Crystals of space group I-42m that contain sulfur: calculated band gaps

Here are the band gaps I calculated for 12 crystals of space group I-42m that contain sulfur, using PBEsol as implemented in GPAW 26.7.0. Before these calculations, the structures were relaxed with r2SCAN. The mean atomic mass in the table is not a result of the calculations but follows directly from the formula.

| crystal | band gap (eV) | mean atomic mass (u) |
|---|---|---|
| Au3AsS4 | 0.00 | 99 |
| Cu2HgSnS4 | 0.00 | 72 |
| Cu3BiS4 | 0.00 | 66 |
| MgCd3S4 | 1.49 | 61 |
| Cu2HgSiS4 | 0.37 | 61 |
| BeCd3S4 | 1.57 | 59 |
| Zn2InCuS4 | 0.73 | 55 |
| NbCu3S4 | 0.27 | 51 |
| Zn2GaCuS4 | 1.20 | 49 |
| Al2CuAgS4 | 1.22 | 44 |
| Zn2AlCuS4 | 1.58 | 44 |
| K3AsS4 | 2.08 | 40 |

Take Zn2AlCuS4 1.58 eV, Zn2GaCuS4 1.20 eV, Zn2InCuS4 0.73 eV, where one element moves down its group and the rest stay the same. The band gap goes down at every step. The mean atomic mass and the band gap broadly run against each other here, so that a higher mean atomic mass usually comes with a smaller band gap. Not every pair fits, though. MgCd3S4 has a mean atomic mass of 61 u and NbCu3S4 one of 51 u, so MgCd3S4 is the one with the higher mean atomic mass, and still its band gap of 1.49 eV is larger than the 0.27 eV of NbCu3S4.

Band gaps calculated with PBEsol are usually smaller than the measured ones.